For 8 crystals of space group P6_3/mmc that contain gallium, the densities of states near the Fermi level were calculated with PBE, using SIESTA. The table collects the results. Before these calculations, all structures were relaxed with a different method, PBEsol. The mean atomic mass in the table follows from the formula alone and needs no calculation.

| crystal | mean atomic mass (u) | DOS within 0.2 eV of the Fermi level (states/eV per atom) |
|---|---|---|
| Cr2GaC | 46.43 | 0.799 |
| GaMo2C | 68.41 | 0.557 |
| Ti2Ga | 55.15 | 1.161 |
| MnGaFe | 60.17 | 1.084 |
| LiGaSb | 66.14 | 0.202 |
| Nb2GaC | 66.89 | 0.424 |
| Ga2Re | 108.55 | 0.343 |
| LiAlGa | 34.55 | 0.306 |

No clear connection between the mean atomic mass and the density of states near the Fermi level appears among these crystals. Ti2Ga has the highest density of states near the Fermi level in the table, 1.161 states/eV per atom, and LiGaSb has the lowest, at 0.202 states/eV per atom.